Listed below are the maximum gap near the Fermi level and outward shift of the neighbours of 16 point defects in crystals that contain gallium. All values were calculated with PBEsol using VASP 6.6.1.

| crystal | crystal structure | defect | max. gap near the Fermi level (eV) | mean outward shift of neighbours (Å) |
|---|---|---|---|---|
| Al2GaInO6 | R3 | Al vacancy (site 1 of 2), cell of 39 atoms | 2.842 | 0.24 |
| AlGa2InO6 | R3 | Ga-on-In antisite, cell of 40 atoms | 2.574 | -0.11 |
| GaAlN2 | P3m1 | N vacancy (next to 1 Al and 3 Ga), cell of 35 atoms | 2.449 | -0.06 |
| GaAl3N4 | Cm | N vacancy (site 1 of 4), −2.25% biaxial strain in the (001) plane, cell of 31 atoms | 2.377 | -0.04 |
| AlGa2N3 | P3m1 | N vacancy (site 4 of 6), cell of 47 atoms | 2.270 | -0.02 |
| ScGaN2 | R-3m | Ga-on-Sc antisite, cell of 28 atoms | 1.668 | -0.05 |
| AlGa4InN6 | Cm | In-on-Ga antisite (site 4 of 4), cell of 36 atoms | 1.500 | 0.15 |
| InGaZnO4 | R3m | In-on-Zn antisite, cell of 28 atoms | 1.210 | 0.08 |
| Ga3InN4 | P3m1 | N vacancy (site 1 of 4), cell of 31 atoms | 1.177 | -0.08 |
| AlGa3As2P2 | R3m | As-on-P antisite (site 2 of 2), cell of 32 atoms | 1.085 | 0.06 |
| Ga2AsP | R3m | P-on-As antisite (site 1 of 2), cell of 32 atoms | 0.993 | -0.06 |
| GaCd2AgSe4 | Pmn2_1 | Se vacancy (site 2 of 3), cell of 31 atoms | 0.856 | -0.59 |
| Ga2HgSe4 | I-4 | Se-on-Hg antisite, cell of 35 atoms | 0.829 | 0.04 |
| GaInP2 | Pm | Ga vacancy (site 3 of 3), cell of 23 atoms | 0.585 | -0.18 |
| Al2GaN3 | Cmc2_1 | N-on-Ga antisite, cell of 24 atoms | 0.534 | 0.02 |
| Ga2In3AsP4 | R3m | As-on-P antisite (site 3 of 4), cell of 30 atoms | 0.380 | 0.06 |

Among the crystals listed, the outward shift of the neighbours is largest for the Al vacancy in Al2GaInO6 at 0.24 Å and smallest for the Se vacancy in GaCd2AgSe4 at -0.59 Å. No clear relation between the outward shift of the neighbours and the maximum gap near the Fermi level is seen in this table.